The following 11 crystals that contain germanium are listed with their c-axis Drude plasma energy and basal-plane product of resistivity and mean free path, as calculated in Quantum ESPRESSO 7.5 with PBEsol. Mean atomic mass: from the formula, not from the calculations.

| crystal | c-axis Drude plasma energy (eV) | basal-plane product of resistivity and mean free path (×10⁻¹⁶ Ω m²) | mean atomic mass (u) |
|---|---|---|---|
| Ru2SiGe (P4/mmm) | 5.307 | 14.13 | 75.71 |
| TaSiGe (I4mm) | 4.859 | 11.97 | 93.89 |
| Pt2SiGe (P4mm) | 4.444 | 21.72 | 122.72 |
| WGe2 (I4/mmm) | 4.151 | 27.69 | 109.70 |
| NiRuSiGe (P4mm) | 4.090 | 11.25 | 65.12 |
| VSiGe (I4mm) | 4.035 | 11.29 | 50.55 |
| RuSiGe (P4/nmm) | 4.016 | 26.09 | 67.26 |
| CoRuSiGe (P4mm) | 3.630 | 9.43 | 65.18 |
| MoSiGe (I4mm) | 2.590 | 61.85 | 65.55 |
| TiRu2Ge (P4/mmm) | 2.153 | 17.95 | 80.66 |
| HfRu2Ge (P4/mmm) | 1.861 | 21.07 | 113.31 |

C-axis Drude plasma energy ranges from 1.861 eV for HfRu2Ge to 5.307 eV for Ru2SiGe. For these crystals, c-axis Drude plasma energy and basal-plane product of resistivity and mean free path are not related in any evident way. The mean c-axis Drude plasma energy is 4.121 eV among the 8 crystals that contain silicon and 2.722 eV among the others.